## Computed band gaps: crystals that contain indium

For 10 crystals that contain indium, band gaps were calculated with PBE+D2 in Quantum ESPRESSO and are tabulated below. These calculations use structures relaxed with PBEsol. Unlike the other columns, the mean atomic mass follows from the formula alone. With PBE+D2, calculated band gaps are usually smaller than measured. Calculations of this kind do not show whether all of these crystals can be made, and some exist only on paper.

| crystal | mean atomic mass (u) | band gap (eV) |
|---|---|---|
| In4SbAs2P (Pm) | 95 | 0.00 |
| GaInS3 (R32) | 56 | 0.46 |
| AlInSbP (Pmm2) | 74 | 0.31 |
| NbInO4 (P2/c) | 45 | 3.29 |
| ScZnInO4 (R3m) | 41 | 1.89 |
| InAlN2 (R3m) | 42 | 0.56 |
| AlIn5N6 (P31m) | 57 | 0.35 |
| In4As3P (R3m) | 89 | 0.00 |
| InBSbP (Pmm2) | 70 | 0.00 |
| GaInSbP (Pmm2) | 84 | 0.00 |

Broadly, a crystal with a larger band gap has a lower mean atomic mass. This does not hold for AlInSbP and InBSbP. Although AlInSbP has the larger band gap (0.31 eV against 0.00 eV), its mean atomic mass of 74 u is higher than the 70 u of InBSbP. Averaged over the 5 crystals that contain phosphorus, the band gap is 0.06 eV. For the rest it is 1.31 eV.